The table below lists the effective electron mass and lattice parameter c of 6 crystals of space group P6_3mc, all calculated with HSE06 in VASP 6.6.1.

| crystal | electron mass (mₑ) | c (Å) |
|---|---|---|
| TiSiO4 | 2.7 | 9.08 |
| SnSiO4 | 0.5 | 9.33 |
| CaInAsO | 0.2 | 12.08 |
| CaAlAsO | 0.3 | 11.35 |
| SiC | 0.3 | 10.05 |
| CuCSN | 0.8 | 10.94 |

TiSiO4 has the largest effective electron mass in the table, 2.7 mₑ, and CaInAsO the smallest effective electron mass, 0.2 mₑ. On the whole, crystals with a larger lattice parameter c have a smaller effective electron mass, though the rule is not strict. The trend is not without exceptions. The lattice parameter c of CuCSN is larger than that of SnSiO4, 10.94 Å compared with 9.33 Å, but the effective electron mass of CuCSN is larger: 0.8 mₑ against 0.5 mₑ.